# Worked example: mean nearest-neighbour distance, band gap and electron affinity of films that contain indium

All the values in the table below come from calculations, not measurements: HSE06 in VASP 6.6.1 was used to work out the mean nearest-neighbour distance, band gap and electron affinity of 7 films that contain indium.

\begin{tabular}{lrrrrr}
\hline
crystal & crystal structure & film & mean nearest-neighbour distance (Å) & band gap (eV) & electron affinity (eV) \\
\hline
In2O3(0001) & R-3c & 7.3 Å & 2.058 & 3.02 & 4.214 \\
Ga2In3P5(100) & I-4m2 & 4.0 Å & 2.389 & 2.23 & 3.527 \\
InAlN2(010) & Pna2\_1 & 10.0 Å & 1.911 & 2.46 & 3.720 \\
ZnInAgTe3(010) & Cm & 8.9 Å & 2.677 & 2.03 & 3.588 \\
LiInSi2O6(001) & C2/c & 5.1 Å & 1.678 & 2.93 & 4.091 \\
AlInAs2(11-20) & P3m1 & 16.6 Å & 2.492 & 1.70 & 3.683 \\
AlInP2(110) & I-42d & 8.0 Å & 2.384 & 2.20 & 3.818 \\
\hline
\end{tabular}

- The band gap and the mean nearest-neighbour distance tend to move in opposite directions in this table, although not without exception.
- Not every pair follows this. The mean nearest-neighbour distance of In2O3(0001) (2.058 Å) is larger than that of InAlN2(010) (1.911 Å), even though In2O3(0001) has a larger band gap, 3.02 eV against 2.46 eV.
- Of the crystals in the table, ZnInAgTe3(010) has the largest mean nearest-neighbour distance, at 2.677 Å, and LiInSi2O6(001) has the smallest, at 1.678 Å.